**Calculated band gaps of crystals that contain oxygen**

The band gaps given here for 9 crystals that contain oxygen are calculated values, obtained with PBE in FLEUR. The geometries were taken from an earlier relaxation with PBEsol. The mean atomic mass listed in the table is obtained from the formula alone. It is usual for PBE to give band gaps smaller than the measured values.

\begin{tabular}{lrr}
\hline
crystal & mean atomic mass (u) & band gap (eV) \\
\hline
CoPtO2 (R-3m) & 71.5 & 0.0 \\
MgZn2O3 (I-4m2) & 33.8 & 1.5 \\
SnO2 (Pbcn) & 50.2 & 1.3 \\
SrCaHf2O6 (P4/mmm) & 58.1 & 3.8 \\
Sc2AlBiO6 (P-6m2) & 42.2 & 2.0 \\
AlGaO3 (R3c) & 28.9 & 4.0 \\
AlGaO3 (R32) & 28.9 & 4.1 \\
ScGaO3 (P6\_3/mmc) & 32.5 & 2.9 \\
Sr2ZrNbO6 (P4/mmm) & 45.5 & 0.0 \\
\hline
\end{tabular}

A mean band gap of 3.7 eV is found for the 3 crystals that contain gallium. The others average 1.4 eV. A larger band gap is in general accompanied by a lower mean atomic mass. One departure is seen for SrCaHf2O6, whose band gap of 3.8 eV is larger than the 1.5 eV of MgZn2O3, while its mean atomic mass of 58.1 u is higher than the 33.8 u of MgZn2O3.